**Calculated net spin moment per atom and band gap on the k-point mesh of crystals of space group C2/m that contain oxygen**

We calculated the net spin moment per atom and band gap on the k-point mesh of 16 crystals of space group C2/m that contain oxygen with PBE+U, running VASP, and the values are set out in the table below. Gaps under 0.1 eV are given as zero. No calculation was needed for the mean atomic mass, which was obtained from the formula of each crystal.

| crystal | net moment per atom (μB) | gap on the k-point mesh (eV) | mean atomic mass (u) |
|---|---|---|---|
| Rb2Mn8O17 | 0.889 | 0.00 | 33 |
| Mn4Sn2O9F2 | 0.706 | 0.00 | 38 |
| K2Cr8O17 | 0.593 | 0.00 | 28 |
| Na3Mn6O13 | 0.864 | 0.00 | 28 |
| Mn2FeBi3O9 | 0.867 | 0.00 | 62 |
| CrCoCu2O4 | 0.625 | 0.00 | 38 |
| V4Pd2O9F2 | 0.204 | 0.00 | 35 |
| Li4Mn3NiO8 | 0.813 | 0.35 | 24 |
| Na7Cr5O12 | 0.542 | 0.87 | 26 |
| Na3Cr2BiO6 | 0.500 | 1.52 | 40 |
| Cs2Cr2Sb2O7 | 0.000 | 1.56 | 56 |
| Rb2Ni3PdO6 | 0.167 | 1.58 | 46 |
| Na2Nb4Co2O13 | 0.286 | 1.87 | 35 |
| Rb2Nb4Co2O13 | 0.286 | 1.95 | 41 |
| Ti4Mn2O9F2 | 0.000 | 2.40 | 28 |
| Ni2WMoO8 | 0.333 | 3.31 | 44 |

Splitting the table into the 3 crystals that contain nickel and the rest gave mean values of the band gap on the k-point mesh of 1.75 eV and 0.78 eV, respectively. The band gap on the k-point mesh and the net spin moment per atom largely ran against each other: a larger band gap on the k-point mesh usually came with a smaller net spin moment per atom. One exception was Na7Cr5O12: its band gap on the k-point mesh was larger than that of V4Pd2O9F2 (0.87 eV against 0.00 eV), yet its net spin moment per atom, 0.542 μB, was larger than the 0.204 μB of V4Pd2O9F2.